Take 21 crystals that contain titanium. Their density and volume per atom were worked out with r2SCAN in the unnamed plane-wave code, and that is what the table shows. The mean atomic mass column is different from the others, since it comes straight from the formula rather than from any calculation.

\begin{tabular}{lrrrr}
\hline
crystal & structure & mean atomic mass (u) & density (g/cm³) & volume per atom (Å³) \\
\hline
TiO2 & P6\_422 & 26.62 & 2.2 & 19.69 \\
ScTi3Al12 & P4mm & 32.02 & 3.3 & 15.97 \\
TiZnCO & R3m & 35.31 & 4.7 & 12.40 \\
Ti3Ga & P6\_3/mmc & 53.33 & 5.5 & 16.15 \\
BaSrTi2O6 & P4mm & 41.67 & 5.6 & 12.45 \\
TiNbAl12W2 & I4/mmm & 52.01 & 5.7 & 15.22 \\
La2Ti2O7 & Fd-3m & 44.14 & 5.7 & 12.88 \\
SrTiGa2O6 & P4/mmm & 37.09 & 5.7 & 10.77 \\
TiAs & NiAs type & 61.39 & 5.8 & 17.61 \\
Zr2HfTiO8 & P2/m & 44.73 & 6.1 & 12.16 \\
Ti3NbN4 & Pmmm & 36.57 & 6.2 & 9.82 \\
Ti4Al3CoCu8 & P4/mmm & 52.48 & 6.5 & 13.37 \\
TiNbWSi6 & P2 & 54.79 & 6.5 & 13.92 \\
TiNi & CsCl type & 53.28 & 6.6 & 13.36 \\
TiNbGe & P-62m & 71.13 & 7.2 & 16.45 \\
TiNiGe & Pnma & 59.73 & 7.2 & 13.71 \\
Ti2AlW & P4\_2/mmc & 76.64 & 8.0 & 15.95 \\
Ti2Ta2Si3Ge & Pmm2 & 76.81 & 8.3 & 15.35 \\
HfTi2Nb3N6 & Pmm2 & 53.08 & 8.4 & 10.53 \\
Ti2AlPt2P & R3m & 90.64 & 8.8 & 17.17 \\
Ti3W3SiGe2 & P-62m & 96.50 & 10.4 & 15.40 \\
\hline
\end{tabular}

Looking across the table, a higher density tends to come with a higher mean atomic mass. An exception is Ti3NbN4: its density is higher than that of Ti3Ga (6.2 g/cm³ against 5.5 g/cm³), yet its mean atomic mass is lower (36.57 u against 53.33 u).

What makes Ti3Ga less dense than Ti3NbN4, despite its heavier atoms, is how much space each atom takes, which is 16.15 Å³ as opposed to 9.82 Å³. We see the same kind of exception again with HfTi2Nb3N6 and TiAs. Here HfTi2Nb3N6 has the higher density, 8.4 g/cm³ against 5.8 g/cm³ for TiAs, so you might expect its mean atomic mass to follow, but the mean atomic mass of HfTi2Nb3N6 is lower, at 53.08 u compared with 61.39 u. TiAs is less dense than HfTi2Nb3N6 even though its atoms are heavier, and the reason is that they take up more room, with a volume per atom of 17.61 Å³ against 10.53 Å³. Of the crystals here, 3 contain silicon. Their mean density is 8.4 g/cm³, against 6.1 g/cm³ for the others. Ti3W3SiGe2 comes out with the highest density in the table, 10.4 g/cm³, while TiO2 has the lowest, 2.2 g/cm³.